### Single layers: band gap, electron affinity and ionisation energy

The table below gives the band gap, electron affinity and ionisation energy of 10 single layers. I calculated all values with LDA in Quantum ESPRESSO. Before these calculations, I relaxed the crystal structures with PBE.

| crystal | band gap (eV) | electron affinity (eV) | ionisation energy (eV) |
|---|---|---|---|
| SnPbO2 | 2.365 | 2.48 | 4.85 |
| CdI2 | 2.302 | 4.30 | 6.61 |
| CaSnO2 | 1.875 | 2.21 | 4.08 |
| GaSe | 1.627 | 4.42 | 6.05 |
| CdSnO2 | 1.390 | 3.59 | 4.99 |
| WMoTe4 | 1.061 | 3.96 | 5.02 |
| Ge2TeSe | 0.932 | 3.72 | 4.65 |
| Hf3TeSe5 | 0.400 | 5.14 | 5.54 |
| FeCl3 | 0.267 | 7.04 | 7.31 |
| Cu2ReBr6 | 0.203 | 5.57 | 5.77 |

- The band gap is largest for SnPbO2 and smallest for Cu2ReBr6, with values of 2.365 eV and 0.203 eV.
- Crystals with a larger electron affinity mostly have a smaller band gap.
- The tendency does not hold for CdI2 and CdSnO2. The electron affinity is 4.30 eV for CdI2 and 3.59 eV for CdSnO2, so it is larger for CdI2, whereas the band gap of CdI2 (2.302 eV) is larger than that of CdSnO2 (1.390 eV).
- The mean band gap is 1.877 eV for the 3 crystals that contain oxygen and 0.970 eV for the others.